I calculated the transverse speed of sound, shear modulus and lattice parameter a of 7 crystals of space group Immm with MEAM, using LAMMPS 22 Jul 2025, and collected the results in the table below.

```
crystal	transverse speed of sound (km/s)	shear modulus (GPa)	a (Å)
Al6Co	3.385	39.8	2.83
Co2Ni5	3.179	89.9	2.49
Co2Ni3	3.163	88.8	2.49
Ni6Pd	2.932	80.8	2.55
Ni2Pd	2.645	69.7	2.62
Co3Cu2	2.577	58.5	2.51
Cu4Pt	2.015	48.3	2.63
```

As a rule, the lattice parameter a is smaller where the shear modulus is higher, though not in every case. Against this tendency, the lattice parameter a of Ni6Pd (2.55 Å) is larger than that of Co3Cu2 (2.51 Å), although Ni6Pd has a higher shear modulus (80.8 GPa against 58.5 GPa). The mean lattice parameter a comes to 2.54 Å over the 4 crystals that contain nickel, and to 2.66 Å over all others.